## Data for films with (110) faces that contain germanium: band gap and ionisation energy

The table lists the band gap and ionisation energy of 9 films with (110) faces that contain germanium, calculated with PBE in the unnamed code.

| crystal | crystal structure | film | band gap (eV) | ionisation energy (eV) |
|---|---|---|---|---|
| ZnGeP2(110) | I-42d | 3.9 Å | 1.33 | 5.713 |
| GeO2(110) | rutile | 12.7 Å | 1.32 | 7.875 |
| Ge(110) | diamond | 14.3 Å, H-capped | 0.40 | 4.316 |
| Si2GeC(110) | Pmc2_1 | 12.0 Å | 0.86 | 4.934 |
| GeSn(110) | zinc blende | 8.8 Å, H-capped | 0.54 | 4.544 |
| CaMgGe(110) | half-Heusler | 4.8 Å | 0.58 | 3.302 |
| NaGe2N3(110) | Cmc2_1 | 15.1 Å | 1.94 | 4.638 |
| ZrGeTe4(110) | Cmc2_1 | 11.6 Å | 0.46 | 4.712 |
| SiGeO4(110) | C222_1 | 15.2 Å | 4.10 | 8.225 |

SiGeO4(110) has the highest ionisation energy in the table, 8.225 eV. The lowest is that of CaMgGe(110), 3.302 eV. A higher ionisation energy mostly goes with a larger band gap in these crystals. The trend does not hold for GeO2(110) relative to NaGe2N3(110): ionisation energy 7.875 eV against 4.638 eV, band gap 1.32 eV against 1.94 eV. The crystal with the higher ionisation energy thus has the smaller band gap.